For 12 oxygen-doped crystals, substitution energy and distance to the site's neighbours were computed. The method was PBE, and the program was VASP 6.6.1. The table shows the results.

| crystal | crystal structure | defect | substitution energy (eV) | mean distance to neighbours (Å) |
|---|---|---|---|---|
| Nb4N3 | I4/mmm | O-doped, cell of 35 atoms | -1.137 | 2.269 |
| LiC6 | P6/mmm | O-doped, cell of 28 atoms | 1.953 | 1.594 |
| BaMgCl2F2 | Cm | O-doped, cell of 24 atoms | 1.793 | 2.032 |
| WMo3N4 | P-3m1 | O-doped, cell of 32 atoms | -0.455 | 2.240 |
| InN | rock salt | O-doped, cell of 32 atoms | -2.984 | 2.408 |
| ScAlInN3 | P3m1 | O-doped, cell of 48 atoms | -2.608 | 2.269 |
| Ta5NbN3 | Cm | O-doped, cell of 27 atoms | -0.290 | 2.183 |
| ZrHfN2 | P-6m2 | O-doped, cell of 36 atoms | -1.564 | 2.323 |
| C | diamond | O-doped, cell of 54 atoms | 5.431 | 1.728 |
| Mg2SiGeN4 | Pc | O-doped, cell of 32 atoms | -0.959 | 2.027 |
| MoN | P6_3/mmc | O-doped, cell of 32 atoms | -0.503 | 2.240 |
| SiGe5N8 | R-3m | O-doped, cell of 28 atoms | -1.043 | 2.050 |

The substitution energy is highest for O-doped C (5.431 eV) and lowest for O-doped InN (-2.984 eV). Sorted by substitution energy, the crystals show a mostly falling distance to the site's neighbours. A crystal with a higher substitution energy usually has a smaller distance to the site's neighbours. Compare O-doped Ta5NbN3 and O-doped Mg2SiGeN4. For O-doped Ta5NbN3, the substitution energy is -0.290 eV, for O-doped Mg2SiGeN4 it is -0.959 eV. So the substitution energy of O-doped Ta5NbN3 is higher. But the distance to the site's neighbours of O-doped Ta5NbN3, 2.183 Å, is larger than that of O-doped Mg2SiGeN4, 2.027 Å. A further exception follows. O-doped WMo3N4 has a higher substitution energy than O-doped SiGe5N8 (-0.455 eV against -1.043 eV). Its distance to the site's neighbours is larger (2.240 Å against 2.050 Å). For the 9 crystals that contain nitrogen, the substitution energy averages -1.283 eV. For the remaining crystals it averages 3.059 eV. Conditions: neutral defects, with atoms exchanged with the pure elements.